Calculations with LDA in CP2K give the band gap and volume per atom of the 18 crystals of space group R3 shown in the table.

```
crystal	band gap (eV)	volume per atom (Å³)
Zr3GaMo3Sn	0.000	17.5
Co3NiSi4	0.000	10.4
Ge7Sn	0.000	21.2
SiGe7	0.000	19.5
Si7C	0.000	15.3
Co3NiGe4	0.000	11.7
Cr2AlCuS6	0.000	15.9
ZrMn2PbO6	0.519	11.3
MgTi2GeO6	1.469	10.6
AlGaIn2O6	2.090	10.7
ScAlBi2O6	2.752	12.0
CaMgSn2O6	2.867	11.9
Ti2ZnCdO6	3.094	10.7
Mg2TiSnO6	3.291	10.5
Mg2TiGeO6	3.336	9.8
Mg2TiSiO6	3.502	9.3
AlGaO3	3.972	9.3
CaMgSiCO6	4.255	11.1
```

- A larger band gap mostly goes with a smaller volume per atom in this table.
- An exception: CaMgSn2O6 has a larger band gap than Co3NiSi4 (2.867 eV and 0.000 eV), but the volume per atom of CaMgSn2O6, 11.9 Å³, is larger than that of Co3NiSi4, 10.4 Å³.
- The 11 crystals that contain oxygen have a mean volume per atom of 10.7 Å³. The others have a mean of 15.9 Å³.